## Maximum shift of a host atom and outward shift of the neighbours across point defects in crystals that contain sulfur

Here 10 point defects in crystals that contain sulfur appear with their maximum shift of a host atom and outward shift of the neighbours, each computed with PBE+D3(BJ) using VASP 6.6.1.

| crystal | crystal structure | defect | max. shift of a host atom (Å) | mean outward shift of neighbours (Å) |
|---|---|---|---|---|
| Mo4Te3SeS4 | Pm | Te vacancy (site 3 of 3), cell of 23 atoms | 0.069 | -0.065 |
| W3MoSe3S5 | Cm | S vacancy (site 3 of 5), cell of 23 atoms | 0.073 | -0.046 |
| TiSnSeS3 | P3m1 | S-on-Se antisite, cell of 24 atoms | 0.037 | -0.037 |
| ReWMo2S8 | Pmm2 | Mo vacancy (site 1 of 2), cell of 23 atoms | 0.067 | -0.028 |
| PtSnSe2S2 | P3m1 | Sn-on-S antisite (site 1 of 2), cell of 24 atoms | 0.154 | 0.046 |
| GeSnSeS3 | P3m1 | Ge-on-Se antisite, cell of 24 atoms | 0.334 | 0.050 |
| Zr2Pt3Se7S3 | P3m1 | Pt vacancy (site 1 of 3), cell of 44 atoms | 0.161 | 0.058 |
| Hf4Te3Se3S2 | P3m1 | Te-on-Se antisite (site 2 of 3), cell of 36 atoms | 0.085 | 0.074 |
| Ti2Se3S | P3m1 | Se vacancy (site 2 of 3), cell of 23 atoms | 0.117 | 0.115 |
| Zr2SeS3 | P-3m1 | S vacancy (site 2 of 3), cell of 35 atoms | 0.353 | 0.335 |

- In most pairs of crystals, the one with the larger outward shift of the neighbours also has the larger maximum shift of a host atom.
- The Se vacancy in Ti2Se3S breaks the pattern relative to the Ge-on-Se antisite in GeSnSeS3. Its outward shift of the neighbours is larger (0.115 Å against 0.050 Å), and still its maximum shift of a host atom is smaller (0.117 Å against 0.334 Å).
- The outward shift of the neighbours ranges from -0.065 Å for the Te vacancy in Mo4Te3SeS4 to 0.335 Å for the S vacancy in Zr2SeS3.